Calculated density and Fermi velocity for crystals of space group P4/mmm

We use GPAW 26.7.0 to calculate, with LDA, the density and Fermi velocity of 15 crystals of space group P4/mmm. The table collects the results. The mean atomic mass does not come from the calculations. It follows from the formula.

| crystal | density (g/cm³) | mean Fermi velocity (×10⁵ m/s) | mean atomic mass (u) |
|---|---|---|---|
| AgAu | 15.43 | 12.022 | 152 |
| NaPb | 7.34 | 10.981 | 115 |
| NaSn | 4.90 | 10.039 | 71 |
| HfTaB2 | 12.74 | 7.828 | 95 |
| ZnNi | 9.35 | 7.555 | 62 |
| AlMo | 6.96 | 6.807 | 61 |
| NbAl | 6.21 | 5.149 | 60 |
| TaVN2 | 11.50 | 5.049 | 65 |
| NbRu | 10.66 | 4.786 | 97 |
| VRh | 9.88 | 4.570 | 77 |
| MnAl2Ni | 5.91 | 4.227 | 42 |
| VGa | 7.58 | 4.123 | 60 |
| NbAg2Rh | 10.92 | 3.494 | 103 |
| PdPt | 17.37 | 3.439 | 151 |
| Ti2CuRu | 7.94 | 2.717 | 65 |

Of all entries, AgAu shows the highest Fermi velocity (12.022 ×10⁵ m/s), while Ti2CuRu shows the lowest Fermi velocity (2.717 ×10⁵ m/s). Across the table, the Fermi velocity and the mean atomic mass vary without a clear pattern between them. NbAg2Rh and PdPt have nearly the same Fermi velocity, 3.494 ×10⁵ m/s and 3.439 ×10⁵ m/s, yet their mean atomic mass differs clearly: 103 u against 151 u.